Calculations with MACE-MPA-0 in MACE provided the formation energy, longitudinal speed of sound, Debye temperature and elastic constant C13 of 12 crystals of four elements, which are summarized in the table below.

| crystal | formation energy (eV/atom) | longitudinal speed of sound (km/s) | elastic Debye temperature (K) | C13 (GPa) |
|---|---|---|---|---|
| InBiSbAs (R3m) | 0.06 | 2.78 | 137 | 40.2 |
| Co3Pd3PtW (P-4m2) | 0.01 | 4.88 | 350 | 151.1 |
| In5AsP3N (R3m) | -0.08 | 4.56 | 263 | 43.9 |
| TiTaSiC (P4/mmm) | -0.09 | 6.11 | 481 | 58.0 |
| AlGa5As5P (P3m1) | -0.38 | 5.06 | 318 | 38.5 |
| Co2Ni2PtSi10 (R3m) | -0.43 | 6.43 | 406 | 134.4 |
| ZrTaAlC (P-6m2) | -0.62 | 5.72 | 434 | 90.1 |
| TiMnAsP (P3m1) | -0.67 | 4.91 | 409 | 60.9 |
| Na3LiNb4N8 (R-3m) | -0.80 | 6.90 | 566 | 40.5 |
| NaLiIr2O6 (R3) | -1.18 | 5.41 | 410 | 128.8 |
| ZrHf2CN2 (I4/mmm) | -1.58 | 6.64 | 554 | 153.6 |
| Ba2TaNbO6 (P4/mmm) | -2.96 | 5.88 | 432 | 93.1 |

The highest formation energy in the table belongs to InBiSbAs, at 0.06 eV/atom, and the lowest to Ba2TaNbO6, at -2.96 eV/atom. There is a general tendency for the Debye temperature to be lower in crystals whose formation energy is higher. Against this trend, TiTaSiC has a higher formation energy than TiMnAsP (-0.09 eV/atom versus -0.67 eV/atom), and still the Debye temperature of TiTaSiC is higher: 481 K against 409 K.